Listed here are 9 arsenic-doped crystals that contain phosphorus with their density of states near the Fermi level and substitution energy, calculated with PBEsol in the unnamed plane-wave code.

```json
[
  {"crystal": "Sc2BiP", "crystal structure": "P6_3/mmc", "defect": "As-doped, cell of 32 atoms", "DOS within 0.4 eV of the Fermi level (states/eV per atom)": 0.542, "substitution energy (eV)": -0.80},
  {"crystal": "BaZn2P2", "crystal structure": "I4/mmm", "defect": "As-doped, cell of 25 atoms", "DOS within 0.4 eV of the Fermi level (states/eV per atom)": 0.092, "substitution energy (eV)": 0.11},
  {"crystal": "Th3YP8", "crystal structure": "Pm", "defect": "As-doped, cell of 24 atoms", "DOS within 0.4 eV of the Fermi level (states/eV per atom)": 0.388, "substitution energy (eV)": 0.13},
  {"crystal": "WP2", "crystal structure": "C2/m", "defect": "As-doped, cell of 36 atoms", "DOS within 0.4 eV of the Fermi level (states/eV per atom)": 0.304, "substitution energy (eV)": 0.63},
  {"crystal": "BaMn2P2", "crystal structure": "I4/mmm", "defect": "As-doped, cell of 25 atoms", "DOS within 0.4 eV of the Fermi level (states/eV per atom)": 0.713, "substitution energy (eV)": 0.68},
  {"crystal": "Pd3P", "crystal structure": "Pnma", "defect": "As-doped, cell of 32 atoms", "DOS within 0.4 eV of the Fermi level (states/eV per atom)": 0.380, "substitution energy (eV)": 0.79},
  {"crystal": "TaNbMo4P6", "crystal structure": "Cm", "defect": "As-doped, cell of 24 atoms", "DOS within 0.4 eV of the Fermi level (states/eV per atom)": 0.430, "substitution energy (eV)": 0.94},
  {"crystal": "Cu2PS4", "crystal structure": "I-42m", "defect": "As-doped, cell of 56 atoms", "DOS within 0.4 eV of the Fermi level (states/eV per atom)": 0.653, "substitution energy (eV)": 0.97},
  {"crystal": "Ta2WMoP4", "crystal structure": "Amm2", "defect": "As-doped, cell of 24 atoms", "DOS within 0.4 eV of the Fermi level (states/eV per atom)": 0.337, "substitution energy (eV)": 1.03}
]
```

The density of states near the Fermi level ranges from 0.092 states/eV per atom for As-doped BaZn2P2 to 0.713 states/eV per atom for As-doped BaMn2P2. We find no clear link between the substitution energy and the density of states near the Fermi level here. We consider neutral defects only. The energies assume that atoms are exchanged with the pure elements.